This table collects work function and net spin moment per atom for 8 films with (001) faces, all obtained from PW91 calculations in GPAW. The crystal structures were relaxed beforehand with a different method, PBE.

| crystal | crystal structure | film | work function (eV) | net moment per atom (μB) |
|---|---|---|---|---|
| FeReMo(001) | – | 13 Å, Re at the surface | 5.3 | 0.75 |
| Co2Ni2AuPt(001) | – | 13 Å, Au at the surface | 5.1 | 0.89 |
| CoNiPt(001) | – | 13 Å, Pt at the surface | 5.0 | 0.98 |
| FeB(001) | – | 7 Å, B at the surface | 5.0 | 0.72 |
| FeMo2(001) | – | 13 Å, Mo at the surface | 5.0 | 0.72 |
| Co(001) | fcc | 3.5 Å | 4.6 | 1.80 |
| MnSi(001) | P2_13 | 4.5 Å | 4.4 | 1.11 |
| Ga2Fe5B3(001) | – | 7 Å, Ga at the surface | 4.3 | 0.69 |

The net spin moment per atom ranges from 0.69 μB for Ga2Fe5B3(001) to 1.80 μB for Co(001). In this table, the work function and the net spin moment per atom show no clear relation.